## Crystals of space group R3m that contain antimony: elastic constant C13, minimum optical phonon frequency, elastic constant C12 and Poisson's ratio

The elastic constant C13, minimum optical phonon frequency, elastic constant C12 and Poisson's ratio of 14 crystals of space group R3m that contain antimony were computed with MACE-MPA-0 in MACE 0.3.16. The table collects the results.

```
crystal,C13 (GPa),min. optical phonon at Γ (cm⁻¹),C12 (GPa),Poisson's ratio
Al4InSb5,28.80,31,33.2,0.30
ZnSiSb2,28.48,43,41.6,0.36
Mn2NiPdSb2,70.59,69,71.6,0.33
Ga2In5Sb7,24.24,20,29.4,0.31
InBSbN,41.95,65,44.1,0.34
Al8SbP7,53.25,41,61.8,0.31
Y2Pt2SbAs,75.93,51,83.3,0.36
BiSb7,27.14,39,24.4,0.32
GeSb7,24.95,47,27.7,0.37
Al6InSb5P2,37.64,25,39.7,0.32
InBSb2,56.77,53,18.8,0.34
GaBiSbAs,32.88,43,32.3,0.35
Al4Sb2AsP,41.96,48,44.6,0.31
AlGaBiSb,31.24,47,34.1,0.31
```

The elastic constant C13 tends to be higher in crystals whose minimum optical phonon frequency is higher. The tendency does not hold for GeSb7 and Al6InSb5P2. Although the minimum optical phonon frequency of GeSb7 is higher (47 cm⁻¹ against 25 cm⁻¹), its elastic constant C13 is lower (24.95 GPa against 37.64 GPa). AlGaBiSb and Al8SbP7 likewise depart from the trend. Of the two, AlGaBiSb has the higher minimum optical phonon frequency (47 cm⁻¹ and 41 cm⁻¹). The elastic constant C13 of AlGaBiSb (31.24 GPa) is nonetheless lower than that of Al8SbP7 (53.25 GPa). Of all entries, Mn2NiPdSb2 has the highest minimum optical phonon frequency (69 cm⁻¹). Ga2In5Sb7 has the lowest (20 cm⁻¹).

Some of these crystals exist only on paper. The calculations do not show whether all of them can be made.